Using GPAW 26.7.0, the minimum direct gaps of 14 crystals that contain barium were calculated with PBE0@PBE. The results are set out in the table below. The geometries were not relaxed with the method used here but beforehand with r2SCAN. The mean atomic mass follows from the formula of each crystal and is not among the calculated results.

```
crystal      structure  minimum direct gap (eV)  mean atomic mass (u)
BaCl2             Pnma                      7.1                  69.4
BaSrZr2O6       P4/mmm                      6.1                  50.3
BaSrZr2O6         Cmmm                      6.0                  50.3
BaSrZr2O6        Fm-3m                      5.8                  50.3
BaZr2PbO6        Fm-3m                      5.4                  62.3
Ba2Zr3SnO9      P4/mmm                      5.0                  54.1
Ba3Nb2PbO9    P6_3/mmc                      4.9                  63.3
BaO2            I4/mmm                      4.7                  56.4
Ba2CaMoO6        Fm-3m                      4.7                  50.7
Ba3Nb2SnO9    P6_3/mmc                      3.8                  57.4
Ba4Sn5PbO15     P4/mmm                      3.8                  63.6
Ba2TlPCl2        P-6m2                      2.0                  96.8
Ba4Sb2O         I4/mmm                      1.9                 115.5
Ba3Sn2        P4_32_12                      1.6                 129.9
```

The largest minimum direct gap in the table belongs to BaCl2, at 7.1 eV, and the smallest to Ba3Sn2, at 1.6 eV. Crystals with a higher mean atomic mass mostly have a smaller minimum direct gap. An exception is BaCl2: its mean atomic mass is higher than that of Ba2CaMoO6 (69.4 u against 50.7 u), yet its minimum direct gap is larger (7.1 eV against 4.7 eV). If we separate the 3 crystals that contain strontium from the rest, we find a mean minimum direct gap of 6.0 eV for them and of 4.1 eV for the others.